**Poisson's ratio and volume per atom of crystals that contain boron**

For 12 crystals that contain boron the calculated Poisson's ratio and volume per atom are given below. The calculations used MACE-MPA-0 and were run in MACE.

```
crystal       structure  Poisson's ratio  volume per atom (Å³)
Ga3B2SbAs3N3       P31m             0.31                  15.4
InB3P4            P-4m2             0.33                  14.4
Zn4B3SbO10           Cm             0.31                  12.1
Nb2BO              R-3m             0.34                  11.8
NdFe3B4              Pm             0.25                  10.7
TiVB2            P4/mmm             0.25                  10.7
B3P2N              Imm2             0.27                  10.1
Co2NiB             Pnma             0.32                   9.4
CoNiB              Ima2             0.31                   8.7
Fe4B3              C2/c             0.24                   8.5
VB2            P6_3/mmc             0.24                   8.4
CrFeB8             P2/m             0.21                   7.3
```

The highest Poisson's ratio in the table belongs to Nb2BO (0.34), the lowest to CrFeB8 (0.21). In most pairs of crystals, the one with the higher Poisson's ratio also has the larger volume per atom. The tendency does not hold for CoNiB and NdFe3B4. Although CoNiB has the higher Poisson's ratio, 0.31 compared with 0.25, its volume per atom of 8.7 Å³ is smaller than the 10.7 Å³ of NdFe3B4. Taking the 3 crystals that contain iron separately, their mean Poisson's ratio comes to 0.23, while the others average 0.30.